Point defects in crystals that contain boron: outward shift of the neighbours and maximum gap near the Fermi level

Let's start with the table. It has 9 point defects in crystals that contain boron, and the outward shift of the neighbours and maximum gap near the Fermi level for each come from calculations with r2SCAN in GPAW.

| crystal | crystal structure | defect | mean outward shift of neighbours (Å) | max. gap near the Fermi level (eV) |
|---|---|---|---|---|
| Al2GaBAs4 | Pm | As vacancy (site 4 of 4), cell of 31 atoms | 0.13 | 0.403 |
| B3AsP2 | Pmm2 | As-on-B antisite (site 3 of 4), cell of 24 atoms | 0.31 | 0.245 |
| B2AsP | P-4m2 | B vacancy, cell of 31 atoms | 0.01 | 0.637 |
| GaB2As3 | Imm2 | As vacancy (3-fold site), cell of 29 atoms | 0.04 | 0.216 |
| B | R-3m | B vacancy (6-fold site), cell of 47 atoms | -0.02 | 0.528 |
| B2PN | P-4m2 | P vacancy, cell of 31 atoms | -0.26 | 0.918 |
| GaB5As6 | Pmm2 | Ga-on-As antisite (site 3 of 4), cell of 24 atoms | 0.07 | 0.321 |
| B6P | R-3m | P vacancy, cell of 27 atoms | 0.03 | 0.427 |
| AlBN2 | R3m | N vacancy (site 1 of 4), cell of 31 atoms | -0.03 | 1.800 |

If you sort by outward shift of the neighbours, the maximum gap near the Fermi level mostly goes down, so a larger outward shift of the neighbours tends to come with a smaller maximum gap near the Fermi level. If you compare the As vacancy in Al2GaBAs4 with the As vacancy in GaB2As3, it goes against the trend. The As vacancy in Al2GaBAs4 has the larger outward shift of the neighbours (0.13 Å against 0.04 Å), and still its maximum gap near the Fermi level (0.403 eV) is larger than that of the As vacancy in GaB2As3 (0.216 eV). Take the 5 crystals that contain arsenic. Their mean outward shift of the neighbours is 0.11 Å. For the remaining crystals it's -0.07 Å.